Here we look at 10 crystals of four elements. For each one, the table gives the density and minimum direct gap as calculated with PBE+D3(BJ) using VASP 6.6.1.

```
crystal	structure	density (g/cm³)	minimum direct gap (eV)
Ga2CdSiO6	P-3m1	5.42	0.4
GePbAsP	R3m	5.57	0.4
Hf3PtSe5S3	P3m1	7.54	1.0
AgBiAsCl	R3m	7.27	1.0
MgCd3Se2S2	Amm2	4.64	1.2
Pt2Sn2SeS7	P3m1	6.33	1.2
HfTiBr5Cl3	P1	4.17	1.8
ZrHfP2Cl2	Pm	4.89	1.8
LiYPCl	R3m	3.17	2.3
K2LuAgCl6	Fm-3m	3.35	4.0
```

The 5 crystals that contain chlorine have a mean minimum direct gap of 2.2 eV. For the others, the mean is 0.8 eV. Next, compare minimum direct gap and density. In this table, a larger minimum direct gap usually goes along with a lower density. Not every pair follows it. Compare Hf3PtSe5S3 and Ga2CdSiO6: the minimum direct gap of Hf3PtSe5S3 is 1.0 eV, that of Ga2CdSiO6 is 0.4 eV, but for the density we find 7.54 g/cm³ for Hf3PtSe5S3 and 5.42 g/cm³ for Ga2CdSiO6, so the density of Hf3PtSe5S3 is higher.